### Density of states near the Fermi level and maximum atomic spin moment across point defects in crystals that contain molybdenum

We calculate the density of states near the Fermi level and maximum atomic spin moment of 7 point defects in crystals that contain molybdenum with PBEsol, using VASP, and collect the results below.

| crystal | crystal structure | defect | DOS within 0.4 eV of the Fermi level (states/eV per atom) | max. spin moment of an atom (μB) |
|---|---|---|---|---|
| Co2Mo | I4_1/amd | W-doped, −1.2% biaxial strain in the (001) plane, cell of 24 atoms | 1.6 | 0.457 |
| Fe3Mo | P6_3/mmc | Mo-on-Fe antisite, cell of 24 atoms | 1.2 | 0.839 |
| Co3Mo | P6_3/mmc | 16.7% W | 0.9 | 0.323 |
| WMo2 | C2/m | Mn-doped, cell of 36 atoms | 0.6 | 1.967 |
| W7Mo | P-4m2 | 7.14% Mn | 0.6 | 1.259 |
| MoN | P6_3/mmc | 25% Mn | 0.5 | 2.164 |
| CrW2MoN4 | P-3m1 | V-doped, cell of 32 atoms | 0.5 | 0.029 |

We see no clear trend linking the maximum atomic spin moment to the density of states near the Fermi level in these data. The 3 crystals that contain tungsten have a mean density of states near the Fermi level of 0.6 states/eV per atom, the others 1.1 states/eV per atom.